Here are 18 crystals of three elements with their mean nearest-neighbour distance, minimum direct gap and density. The values were calculated with PBE, using VASP. The mean atomic mass column did not need any calculation, since it comes straight from the chemical formula.

| crystal | structure | mean nearest-neighbour distance (Å) | minimum direct gap (eV) | density (g/cm³) | mean atomic mass (u) |
|---|---|---|---|---|---|
| Pb6Se5S | P2/m | 3.074 | 0.42 | 7.82 | 139.18 |
| HgAl2Se4 | spinel | 2.607 | 0.37 | 5.69 | 81.49 |
| Zr2Pb3O7 | I4/mmm | 2.214 | 2.11 | 8.19 | 76.34 |
| RuAsP | Pmn2_1 | 2.361 | 0.88 | 7.20 | 68.99 |
| La5ScO9 | P3m1 | 2.356 | 3.32 | 6.21 | 58.90 |
| LuScO3 | R32 | 2.145 | 4.35 | 6.85 | 53.58 |
| Mg2TeS | R3m | 2.557 | 1.44 | 3.05 | 52.07 |
| TaNbO5 | Pmn2_1 | 1.885 | 2.90 | 5.90 | 50.55 |
| HfTiO4 | Pmmm | 2.015 | 1.87 | 6.84 | 48.39 |
| AlGa6P7 | R3m | 2.383 | 1.62 | 3.77 | 47.30 |
| AlGa4P5 | I-4 | 2.381 | 1.88 | 3.67 | 46.07 |
| Al5AsP4 | R3m | 2.391 | 2.27 | 2.59 | 33.37 |
| K4BeP2 | R-3m | 2.750 | 1.17 | 1.65 | 32.48 |
| Sc4GaN5 | R-3m | 2.230 | 1.36 | 4.74 | 31.96 |
| RbAlF4 | P4/mbm | 2.008 | 7.01 | 3.59 | 31.41 |
| Sc7GaN8 | P2/m | 2.231 | 0.24 | 4.54 | 31.03 |
| ZrSi5C6 | P31m | 1.906 | 1.40 | 3.71 | 25.31 |
| ScAl2N3 | Cm | 1.932 | 3.51 | 3.30 | 23.49 |

The mean atomic mass and the density mostly move together in this table, with a higher mean atomic mass usually meaning a higher density. An example that does not fit is Mg2TeS, whose mean atomic mass of 52.07 u is higher than the 31.96 u of Sc4GaN5, while its density, at 3.05 g/cm³, is lower than the 4.74 g/cm³ of Sc4GaN5. The reason Mg2TeS ends up less dense than Sc4GaN5, despite heavier atoms, is the room each atom occupies. In Mg2TeS it is 28.327 Å³ per atom, in Sc4GaN5 only 11.194 Å³. Density is simply mean atomic mass over volume per atom, and here the volume wins. The density is highest for Zr2Pb3O7 (8.19 g/cm³) and lowest for K4BeP2 (1.65 g/cm³). Averaged over the 5 crystals that contain oxygen, the density is 6.80 g/cm³. For the remaining crystals the mean is 4.26 g/cm³. Although K4BeP2 and Sc4GaN5 hardly differ in mean atomic mass (32.48 u, 31.96 u), they differ clearly in density (1.65 g/cm³, 4.74 g/cm³).